**Computed values of gap between filled and empty levels and maximum atomic spin moment for point defects in crystals that contain scandium**

This table gives calculated values of the gap between filled and empty levels and maximum atomic spin moment for 6 point defects in crystals that contain scandium, with every calculation done in VASP at the AM05 level. These calculations start from crystal structures which had been relaxed with r2SCAN beforehand.

| crystal | crystal structure | defect | gap between filled and empty levels (eV) | max. spin moment of an atom (μB) |
|---|---|---|---|---|
| Sc2SiGeO7 | Cm | 14.3% N | 0.3 | 0.5 |
| Sc3Al2GaN6 | R3 | Sc vacancy, cell of 23 atoms | 0.2 | 0.5 |
| ScInO3 | R-3 | In vacancy, cell of 39 atoms | 0.2 | 0.5 |
| Sc3GaO6 | R-3 | Pb-doped, cell of 40 atoms | 0.1 | 0.3 |
| ScTaO4 | P2/c | Zr-doped, cell of 24 atoms | 0.0 | 0.2 |
| YScInN3 | Cm | C-doped, cell of 24 atoms | 0.0 | 0.2 |

The maximum atomic spin moment and the gap between filled and empty levels appear to be linked, since a larger maximum atomic spin moment generally comes with a larger gap between filled and empty levels in this set.